This file covers 7 crystals of space group Imm2 that contain nitrogen. Their minimum direct gap and mean nearest-neighbour distance are results of calculations with LDA in VASP, not measured values. The mean atomic mass is determined by the formula and is therefore independent of the method used.

| crystal | minimum direct gap (eV) | mean atomic mass (u) | mean nearest-neighbour distance (Å) |
|---|---|---|---|
| P3N5 | 3.1 | 20.37 | 1.66 |
| Al2GaN3 | 3.4 | 27.62 | 1.89 |
| Si3Ge3N8 | 2.1 | 29.59 | 1.85 |
| YScAlN3 | 0.9 | 33.81 | 2.14 |
| YScGaN3 | 1.5 | 40.93 | 2.17 |
| YScInN3 | 1.4 | 48.45 | 2.27 |
| Hf3Si3N8 | 2.1 | 52.27 | 1.86 |

Crystals with a larger mean nearest-neighbour distance tend to have a smaller minimum direct gap, although the relation is not strict. One case that departs from this is Al2GaN3, whose mean nearest-neighbour distance of 1.89 Å exceeds the 1.85 Å of Si3Ge3N8, while its minimum direct gap of 3.4 eV is larger than the 2.1 eV of Si3Ge3N8. The mean nearest-neighbour distance ranges from 1.66 Å for P3N5 to 2.27 Å for YScInN3.